Calculated electron affinity, ionisation energy and minimum direct gap of films with (100) faces that contain arsenic

This table gives electron affinity, ionisation energy and minimum direct gap for 11 films with (100) faces that contain arsenic. The values are not measured. They were calculated with LDA, using CP2K 2026.2. Before these calculations, the structures had been relaxed with r2SCAN, which is a different method.

```
crystal           crystal structure    film  electron affinity (eV)  ionisation energy (eV)  minimum direct gap (eV)
Al2Ga3As5(100)                I-4m2   4.0 Å                   3.769                    5.47                      1.7
In5As4P(100)                  I-4m2   4.3 Å                   3.812                    5.24                      1.4
Ga5As2P3(100)                    C2  17.5 Å                   3.834                    4.84                      1.1
In3SbAs2(100)                 I-4m2   4.4 Å                   3.945                    4.97                      1.0
AlInAs2(100)                 Pmn2_1   8.3 Å                   4.023                    5.27                      1.3
Ga3In2SbAs4(100)              I-4m2   8.4 Å                   4.088                    4.57                      0.5
In5Sb2As3(100)                I-4m2   8.9 Å                   4.180                    4.73                      0.5
In3As2P(100)                   Imm2   8.5 Å                   4.219                    5.12                      0.9
In3SbAsP(100)                  Imm2   8.7 Å                   4.281                    4.82                      0.5
GaAlAs2(100)                 Pmn2_1   6.1 Å                   4.928                    5.31                      0.4
Ga5As3P2(100)                  Imm2   5.9 Å                   4.975                    5.28                      0.6
```

As a rule of thumb for this table, the larger the electron affinity, the smaller the minimum direct gap. Not every pair of crystals follows it. Compare In3As2P(100) and Ga3In2SbAs4(100). In3As2P(100) has the larger electron affinity, 4.219 eV against 4.088 eV. Its minimum direct gap, however, is larger: 0.9 eV against 0.5 eV.

The 4 crystals that contain antimony have a mean minimum direct gap of 0.6 eV. The mean for the other crystals is 1.1 eV. The largest minimum direct gap in the table belongs to Al2Ga3As5(100) (1.7 eV), and the smallest to GaAlAs2(100) (0.4 eV).